A table of density and volume per atom for crystals that contain copper

Listed below are 8 crystals that contain copper with their density and volume per atom, each worked out in UPET with PET-MAD-S 1.6+D3(BJ).

```
crystal	structure	density (g/cm³)	volume per atom (Å³)
Cu2HgSnTe4	Fmm2	6.7	29.825
CuBiAsCl	P3m1	5.9	26.780
CuI	P4/nmm	6.1	25.874
BaCuTeF	P4/nmm	6.4	22.387
CuBr	P4/nmm	5.6	21.391
HfCd2Cu4SnS8	Amm2	5.2	20.727
CuCl	wurtzite	4.4	18.779
CuCl	P4/nmm	4.4	18.597
```

The volume per atom and the density mostly go up together in this table: a larger volume per atom usually comes with a higher density. Not all crystals follow this pattern. The volume per atom is larger for CuBiAsCl (26.780 Å³) than for BaCuTeF (22.387 Å³), whereas the density of CuBiAsCl (5.9 g/cm³) is lower than that of BaCuTeF (6.4 g/cm³). The density of a crystal is its mean atomic mass divided by its volume per atom. With the mass in u and the volume in Å³, multiplying by 1.6605 gives the density in g/cm³. The mean density is 4.9 g/cm³ among the 3 crystals that contain chlorine, compared with 6.0 g/cm³ among the rest.